For 7 crystals that contain silver, density and shear modulus were computed using PBEsol in VASP 6.6.1, and the results are collected below.

| crystal | density (g/cm³) | shear modulus (GPa) |
|---|---|---|
| NaAl2AgSe4 (I-4) | 4.1 | 12.32 |
| Ba2Ag2O3 (C2/m) | 5.8 | 17.43 |
| NbAg3Te3Se (R3m) | 6.0 | 12.40 |
| MgScAg2 (Heusler) | 6.4 | 31.73 |
| YInAg2 (Heusler) | 8.6 | 28.53 |
| CoAg3 (Cu3Au type) | 10.4 | 36.03 |
| CuAgRhIr (P3m1) | 13.8 | 81.89 |

The shear modulus ranges from 12.32 GPa for NaAl2AgSe4 to 81.89 GPa for CuAgRhIr. Crystals with a higher shear modulus mostly have a higher density as well, though not in every case. Compare Ba2Ag2O3 with NbAg3Te3Se. The shear modulus of Ba2Ag2O3 is 17.43 GPa, that of NbAg3Te3Se 12.40 GPa, and yet the density of Ba2Ag2O3 (5.8 g/cm³) is lower than that of NbAg3Te3Se (6.0 g/cm³).